## Results for crystals that contain strontium: volume per atom, band gap and formation energy

For 9 crystals that contain strontium, the volume per atom, band gap and formation energy were calculated with N12 using VASP, and the table gives the results.

| crystal | volume per atom (Å³) | band gap (eV) | formation energy (eV/atom) |
|---|---|---|---|
| SrO (rock salt) | 16.842 | 3.4 | -2.618 |
| SrO (P6_3/mmc) | 19.882 | 2.8 | -2.564 |
| SrO (zinc blende) | 21.304 | 2.6 | -2.468 |
| Sr2LiRuO6 (I4/m) | 11.746 | 0.0 | -1.810 |
| SrS2 (Immm) | 25.826 | 0.8 | -1.224 |
| SrRhGe3 (I4mm) | 19.454 | 0.0 | -0.578 |
| SrPdGe3 (I4mm) | 20.020 | 0.0 | -0.539 |
| SrIrGe3 (I4mm) | 19.567 | 0.0 | -0.527 |
| SrNiGe3 (I4mm) | 18.288 | 0.0 | -0.494 |

The band gap does not follow the volume per atom in any clear way here. The largest volume per atom in the table belongs to SrS2, at 25.826 Å³, and the smallest to Sr2LiRuO6, at 11.746 Å³. A mean volume per atom of 17.444 Å³ holds for the 4 crystals that contain oxygen. The remaining ones average 20.631 Å³.